Crystals of three elements: Poisson's ratio and elastic constant C13

For 9 crystals of three elements, the Poisson's ratio and elastic constant C13 were calculated with PET-OMat-S, using UPET. The results are gathered in the table below. Unlike the other columns, the mean atomic mass does not come from the calculations but from the formula of each crystal.

```json
[
  {"crystal": "LiNbO3", "structure": "R3c", "mean atomic mass (u)": 29.57, "Poisson's ratio": 0.28, "C13 (GPa)": 64.76},
  {"crystal": "TiNbCo2", "structure": "P4/mmm", "mean atomic mass (u)": 64.66, "Poisson's ratio": 0.35, "C13 (GPa)": 143.20},
  {"crystal": "CrAgTe2", "structure": "P-3m1", "mean atomic mass (u)": 103.77, "Poisson's ratio": 0.38, "C13 (GPa)": 47.21},
  {"crystal": "CoNiCu", "structure": "P3m1", "mean atomic mass (u)": 60.39, "Poisson's ratio": 0.31, "C13 (GPa)": 98.84},
  {"crystal": "InCuSn", "structure": "P3m1", "mean atomic mass (u)": 99.03, "Poisson's ratio": 0.44, "C13 (GPa)": 47.63},
  {"crystal": "AlNiAg", "structure": "I4mm", "mean atomic mass (u)": 64.52, "Poisson's ratio": 0.34, "C13 (GPa)": 105.24},
  {"crystal": "Hg7Te5Se2", "structure": "R3m", "mean atomic mass (u)": 157.15, "Poisson's ratio": 0.32, "C13 (GPa)": 21.33},
  {"crystal": "FeNi6Pd", "structure": "P4/mmm", "mean atomic mass (u)": 64.30, "Poisson's ratio": 0.30, "C13 (GPa)": 149.99},
  {"crystal": "GaInSb2", "structure": "P-4m2", "mean atomic mass (u)": 107.02, "Poisson's ratio": 0.27, "C13 (GPa)": 29.64}
]
```

The elastic constant C13 of FeNi6Pd, 149.99 GPa, is the highest in the table, while that of Hg7Te5Se2, 21.33 GPa, is the lowest. If we compare the mean atomic mass with the elastic constant C13, we see a general tendency for a higher mean atomic mass to come with a lower elastic constant C13. The tendency is not without exceptions. Compare TiNbCo2 with LiNbO3: the mean atomic mass of TiNbCo2, 64.66 u, is higher than the 29.57 u of LiNbO3, and yet the elastic constant C13 of TiNbCo2, 143.20 GPa, is higher than that of LiNbO3, 64.76 GPa. The 3 crystals that contain nickel have a mean elastic constant C13 of 118.02 GPa, while the others average 58.96 GPa.